# Calculated formation energy, mean nearest-neighbour distance and longitudinal speed of sound across crystals that contain titanium

Below are 9 crystals that contain titanium. For each one the table gives the formation energy, mean nearest-neighbour distance and longitudinal speed of sound, as calculated with SevenNet-0 in SevenNet.

| crystal | formation energy (eV/atom) | mean nearest-neighbour distance (Å) | longitudinal speed of sound (km/s) |
|---|---|---|---|
| KSrTi2O6 (P4/mmm) | -2.74 | 2.136 | 7.84 |
| Ti3NbSi8 (Amm2) | -0.58 | 2.513 | 6.63 |
| TiZnCu2Se4 (I-42m) | -0.59 | 2.444 | 3.86 |
| Hf2TiN2 (R3m) | -1.50 | 2.206 | 4.66 |
| TiO2 (I4_1/amd) | -3.09 | 1.952 | 8.03 |
| HfTi2WC4 (C2/m) | -0.73 | 2.184 | 6.51 |
| Ti2TaNbN4 (Pmm2) | -1.41 | 2.155 | 7.33 |
| TiSn3Se8 (R-3m) | -0.57 | 2.653 | 2.73 |
| ScTiAl2O6 (R3) | -3.06 | 1.926 | 8.51 |

For longitudinal speed of sound, the extremes are ScTiAl2O6 (8.51 km/s), with the highest value, and TiSn3Se8 (2.73 km/s), with the lowest value. There is a general tendency for the longitudinal speed of sound to be lower in crystals whose mean nearest-neighbour distance is larger. Counterexample: Ti3NbSi8, mean nearest-neighbour distance 2.513 Å, longitudinal speed of sound 6.63 km/s, against Hf2TiN2, mean nearest-neighbour distance 2.206 Å, longitudinal speed of sound 4.66 km/s. The mean nearest-neighbour distance is larger for Ti3NbSi8, the longitudinal speed of sound higher. The 3 crystals that contain oxygen have a mean longitudinal speed of sound of 8.13 km/s. The rest average 5.29 km/s.